## Films that contain oxygen, electron affinity, mean nearest-neighbour distance and minimum direct gap

For 17 films that contain oxygen I computed the electron affinity, mean nearest-neighbour distance and minimum direct gap using r2SCAN as implemented in VASP 6.6.1. The values are collected below.

```json
[
  {"crystal": "SiO2(001)", "crystal structure": "rutile", "film": "12.1 Å", "electron affinity (eV)": 3.627, "mean nearest-neighbour distance (Å)": 1.72, "minimum direct gap (eV)": 3.32},
  {"crystal": "SnSiO4(100)", "crystal structure": "Pmn2_1", "film": "4.4 Å", "electron affinity (eV)": 6.738, "mean nearest-neighbour distance (Å)": 1.73, "minimum direct gap (eV)": 0.28},
  {"crystal": "KClO3(010)", "crystal structure": "P2_1/m", "film": "11.2 Å", "electron affinity (eV)": 1.280, "mean nearest-neighbour distance (Å)": 1.73, "minimum direct gap (eV)": 5.74},
  {"crystal": "Rb2CO3(10-11)", "crystal structure": "P6_3/mcm", "film": "6.1 Å", "electron affinity (eV)": 0.382, "mean nearest-neighbour distance (Å)": 1.77, "minimum direct gap (eV)": 3.00},
  {"crystal": "NbAlO4(010)", "crystal structure": "P2_12_12", "film": "4.9 Å", "electron affinity (eV)": 3.846, "mean nearest-neighbour distance (Å)": 1.83, "minimum direct gap (eV)": 2.97},
  {"crystal": "Na2SeO4(010)", "crystal structure": "Fddd", "film": "5.2 Å", "electron affinity (eV)": 2.688, "mean nearest-neighbour distance (Å)": 1.85, "minimum direct gap (eV)": 4.58},
  {"crystal": "AlInO3(11-20)", "crystal structure": "R3m", "film": "6.5 Å", "electron affinity (eV)": 4.527, "mean nearest-neighbour distance (Å)": 1.87, "minimum direct gap (eV)": 2.19},
  {"crystal": "CaMoO4(001)", "crystal structure": "I4_1/a", "film": "11.3 Å", "electron affinity (eV)": 4.013, "mean nearest-neighbour distance (Å)": 1.88, "minimum direct gap (eV)": 3.71},
  {"crystal": "Ta2O5(010)", "crystal structure": "Cmmm", "film": "6.5 Å", "electron affinity (eV)": 3.502, "mean nearest-neighbour distance (Å)": 1.93, "minimum direct gap (eV)": 3.44},
  {"crystal": "YAlO3(11-20)", "crystal structure": "R-3c", "film": "10.5 Å", "electron affinity (eV)": 2.056, "mean nearest-neighbour distance (Å)": 1.93, "minimum direct gap (eV)": 4.74},
  {"crystal": "Zn2CdO3(100)", "crystal structure": "Cmc2_1", "film": "10.1 Å", "electron affinity (eV)": 5.256, "mean nearest-neighbour distance (Å)": 1.96, "minimum direct gap (eV)": 1.25},
  {"crystal": "MgHf2O5(001)", "crystal structure": "Cmcm", "film": "15.5 Å", "electron affinity (eV)": 1.425, "mean nearest-neighbour distance (Å)": 1.97, "minimum direct gap (eV)": 4.43},
  {"crystal": "Hf2N2O(101)", "crystal structure": "I4/mmm", "film": "3.7 Å", "electron affinity (eV)": 1.982, "mean nearest-neighbour distance (Å)": 1.98, "minimum direct gap (eV)": 3.80},
  {"crystal": "ZnSnO3(0001)", "crystal structure": "R-3", "film": "18.7 Å", "electron affinity (eV)": 4.646, "mean nearest-neighbour distance (Å)": 2.01, "minimum direct gap (eV)": 2.41},
  {"crystal": "ZrO2(100)", "crystal structure": "P4_2/mnm", "film": "9.7 Å", "electron affinity (eV)": 3.415, "mean nearest-neighbour distance (Å)": 2.02, "minimum direct gap (eV)": 4.45},
  {"crystal": "Sr2TiSnO6(100)", "crystal structure": "I4/m", "film": "11.2 Å", "electron affinity (eV)": 3.371, "mean nearest-neighbour distance (Å)": 2.05, "minimum direct gap (eV)": 3.18},
  {"crystal": "MgO(001)", "crystal structure": "rock salt", "film": "8.3 Å", "electron affinity (eV)": 1.201, "mean nearest-neighbour distance (Å)": 2.09, "minimum direct gap (eV)": 4.25}
]
```

The largest electron affinity here belongs to SnSiO4(100), at 6.738 eV. At the other end is Rb2CO3(10-11), with 0.382 eV. On the whole, the minimum direct gap is smaller where the electron affinity is larger. An exception I find is ZrO2(100), whose electron affinity (3.415 eV) is larger than that of Rb2CO3(10-11) (0.382 eV) while its minimum direct gap (4.45 eV) is larger than that of Rb2CO3(10-11) (3.00 eV). I get a mean electron affinity of 4.918 eV for the 3 crystals that contain tin and 2.800 eV for the remaining ones.